**Crystals that contain aluminium and their calculated density and volume per atom**

Each of the 7 crystals that contain aluminium in the table was calculated with GFN1-xTB in tblite, and the rows give the resulting density and volume per atom.

<table>
<tr><th>crystal</th><th>structure</th><th>density (g/cm³)</th><th>volume per atom (Å³)</th></tr>
<tr><td>Al2Ga2As3N</td><td>Cm</td><td>4.6</td><td>19.51</td></tr>
<tr><td>AlIn3P4</td><td>R3m</td><td>4.1</td><td>25.11</td></tr>
<tr><td>Al6GaP7</td><td>Cm</td><td>2.5</td><td>21.59</td></tr>
<tr><td>AlGaInP3</td><td>P1</td><td>3.6</td><td>23.12</td></tr>
<tr><td>Al2GaIn3P6</td><td>P3m1</td><td>3.8</td><td>24.03</td></tr>
<tr><td>Al3GaInP5</td><td>Imm2</td><td>3.1</td><td>22.53</td></tr>
<tr><td>Al4GaInAs2P4</td><td>C2</td><td>3.5</td><td>22.45</td></tr>
</table>

The highest density in this set belongs to Al2Ga2As3N (4.6 g/cm³) and the lowest to Al6GaP7 (2.5 g/cm³). In these data the density does not follow the volume per atom in any evident way. In these units the relation is simple. The density in g/cm³ equals 1.6605 times the mean atomic mass in u divided by the volume per atom in Å³.